How point defects in crystals that contain arsenic compare in maximum atomic spin moment and gap between filled and empty levels

Here we compare 8 point defects in crystals that contain arsenic by their maximum atomic spin moment and gap between filled and empty levels. Every value comes from an r2SCAN calculation in VASP.

\begin{tabular}{lrrrr}
\hline
crystal & crystal structure & defect & max. spin moment of an atom (μB) & gap between filled and empty levels (eV) \\
\hline
AlGa2InAs4 & P-4m2 & As vacancy (next to 2 Ga and 2 In), cell of 63 atoms & 0.12 & 0.024 \\
Ag3AsS3 & R3c & 25\% Si & 0.24 & 0.612 \\
Li3AsO4 & Pmn2\_1 & Cl-doped, cell of 32 atoms & 0.26 & 1.022 \\
Cd2Si2As3P & C2 & Ge-doped, cell of 32 atoms & 0.23 & 0.139 \\
Sr2As & I4/mmm & Ge-doped, cell of 30 atoms & 0.04 & 0.000 \\
K5SnAs3 & P2\_1/c & As vacancy (6-fold site), cell of 35 atoms & 0.10 & 0.328 \\
RbAsF6 & R-3 & F vacancy, cell of 23 atoms & 0.29 & 1.591 \\
BAsO4 & I-4 & As vacancy, cell of 29 atoms & 0.20 & 0.000 \\
\hline
\end{tabular}

Crystals with a larger gap between filled and empty levels mostly have a larger maximum atomic spin moment as well. With a gap between filled and empty levels of 0.328 eV, the As vacancy in K5SnAs3 outranks the As vacancy in BAsO4 at 0.000 eV. Its maximum atomic spin moment, however, comes out smaller: 0.10 μB for the As vacancy in K5SnAs3 against 0.20 μB for the As vacancy in BAsO4.